Band gap and ionisation energy for films that contain yttrium

Listed: 9 films that contain yttrium, with their band gap and ionisation energy from LDA calculations in CP2K 2026.2.

| crystal | crystal structure | film | band gap (eV) | ionisation energy (eV) |
|---|---|---|---|---|
| YPO4(110) | I4_1/amd | 7.3 Å | 4.63 | 7.64 |
| YAgSe2(11-20) | P3m1 | 4.1 Å | 1.63 | 5.56 |
| LaYO3(11-20) | P3m1 | 3.8 Å | 2.83 | 4.59 |
| NaYAsBr(11-20) | R3m | 12.4 Å | 1.49 | 4.37 |
| YSc2AlN4(11-20) | R3m | 6.3 Å | 1.13 | 3.73 |
| Y2O3(0001) | R-3c | 5.0 Å | 2.18 | 3.64 |
| YN(001) | – | 7 Å, Y at the surface | 0.16 | 3.59 |
| YSc2N3(010) | Immm | 4.6 Å | 0.33 | 3.38 |
| Y2Al4Ga3N9(010) | – | 14 Å, Y at the surface | 1.17 | 3.22 |

In most cases, the crystal with the higher ionisation energy also has the larger band gap. This does not hold for NaYAsBr(11-20) and Y2O3(0001). The ionisation energy of NaYAsBr(11-20), 4.37 eV, exceeds the 3.64 eV of Y2O3(0001), but the band gap of NaYAsBr(11-20) is smaller: 1.49 eV against 2.18 eV. Mean band gap: 3.21 eV for the 3 crystals that contain oxygen, 0.98 eV for the rest.